## The lattice thermal conductivity at 300 K and minimum direct gap of crystals that contain nitrogen

Calculations with r2SCAN, carried out in VASP, provide the lattice thermal conductivity at 300 K and minimum direct gap of the 13 crystals that contain nitrogen listed in the table below.

\begin{tabular}{lrr}
\hline
crystal & lattice thermal conductivity at 300 K (W/(m K)) & minimum direct gap (eV) \\
\hline
Al2Ga3InN6 (P-4m2) & 76.2 & 1.890 \\
Al2InP2N (Imm2) & 29.7 & 1.334 \\
AlN (R3m) & 228.2 & 4.910 \\
AlN (NiAs type) & 55.1 & 6.000 \\
AlGaPN (Pmc2\_1) & 37.1 & 0.698 \\
ScGa5N6 (P-4m2) & 80.4 & 2.318 \\
ZnCN2 (R-3m) & 5.3 & 3.778 \\
GaAl3N4 (P-43m) & 127.7 & 4.007 \\
Al3AsPN (Imm2) & 25.4 & 0.868 \\
YInN2 (I4\_1/amd) & 9.6 & 1.798 \\
MgHfN2 (R-3m) & 20.0 & 2.820 \\
Li2SnN2 (P-3m1) & 12.1 & 2.817 \\
Hf2N2O (I4/mmm) & 27.7 & 2.703 \\
\hline
\end{tabular}

For the crystals considered here, the minimum direct gap and the lattice thermal conductivity at 300 K vary largely independently of each other. The highest lattice thermal conductivity at 300 K in the table belongs to AlN (R3m), at 228.2 W/(m K), while the lowest is that of ZnCN2, at 5.3 W/(m K). Among the 7 crystals that contain aluminium, the lattice thermal conductivity at 300 K averages 82.8 W/(m K), whereas the remaining crystals average 25.9 W/(m K).